### Calculated maximum atomic spin moment and formation energy for crystals that contain ruthenium

The workflow computed maximum atomic spin moment and formation energy for 12 crystals that contain ruthenium. It used PBE as the method and VASP as the program. The results are collected in the following table. Unlike the other values, the mean atomic mass requires no calculation. The formula determines it.

\begin{tabular}{lrrr}
\hline
crystal & mean atomic mass (u) & max. spin moment of an atom (μB) & formation energy (eV/atom) \\
\hline
CoRuP3 (P-4c2) & 51 & 0.0 & -0.105 \\
NiRuC (Fdd2) & 57 & 0.0 & 0.203 \\
Ca2TiRuO6 (P4/mmm) & 33 & 0.1 & -2.421 \\
RuBC (P-6m2) & 41 & 0.8 & 0.524 \\
BaCaRu2O6 (Amm2) & 48 & 1.3 & -1.746 \\
PrRu3C2 (P6/mmm) & 78 & 1.8 & -0.119 \\
Fe3Ru3S8 (R-3m) & 52 & 2.0 & -0.297 \\
FeCo2Ni2Ru (Pm) & 65 & 2.4 & 0.094 \\
Fe5Ru7B3 (P2/m) & 68 & 2.7 & -0.030 \\
Mn9Ru3ReB (P6\_3/mmc) & 71 & 3.1 & 0.267 \\
Mn3Ru2ReSi3 (Amm2) & 71 & 3.2 & -0.329 \\
SmRuSi (P4/nmm) & 93 & 5.5 & -0.701 \\
\hline
\end{tabular}

Crystals with a higher mean atomic mass mostly have a larger maximum atomic spin moment as well. Compare NiRuC with BaCaRu2O6. The mean atomic mass is 57 u for NiRuC and 48 u for BaCaRu2O6, so it is higher for NiRuC. The maximum atomic spin moment is 0.0 μB for NiRuC and 1.3 μB for BaCaRu2O6, which is smaller for NiRuC.